Comparing minimum direct gaps in crystals that contain nitrogen

We calculated the minimum direct gaps of 9 crystals that contain nitrogen with LDA, using GPAW. The results are shown in the table below. These calculations did not relax the structures themselves. The structures had already been relaxed with PBE. Unlike the other columns, the mean atomic mass needs no calculation of this kind. We can work it out from the formula alone.

```
crystal,structure,mean atomic mass (u),minimum direct gap (eV)
GaInN2,P3m1,53.1,0.224
Al2GaIn3N6,P3m1,46.0,0.356
YScAlN3,I4mm,33.8,0.500
AlInB2N4,Pm,27.4,0.713
InBN2,P3m1,38.4,0.795
Sc2InN3,P-3m1,41.1,2.018
ZrSi5N8,Pm,24.6,2.586
Si5GeN8,I-4,23.2,3.613
Si5GeN8,Pm,23.2,4.013
```

In this table, a higher mean atomic mass mostly comes with a smaller minimum direct gap. We should read this as a tendency, since not every pair of crystals follows it. We can see an exception when we compare Sc2InN3 with YScAlN3. Sc2InN3 has the higher mean atomic mass (41.1 u against 33.8 u), and yet its minimum direct gap of 2.018 eV is larger than the 0.500 eV of YScAlN3. The minimum direct gap spans a range from 0.224 eV for GaInN2 up to 4.013 eV for Si5GeN8 (Pm). These are the smallest and largest values in the table. The 3 crystals that contain silicon have a mean minimum direct gap of 3.404 eV, while the rest have a mean of 0.768 eV.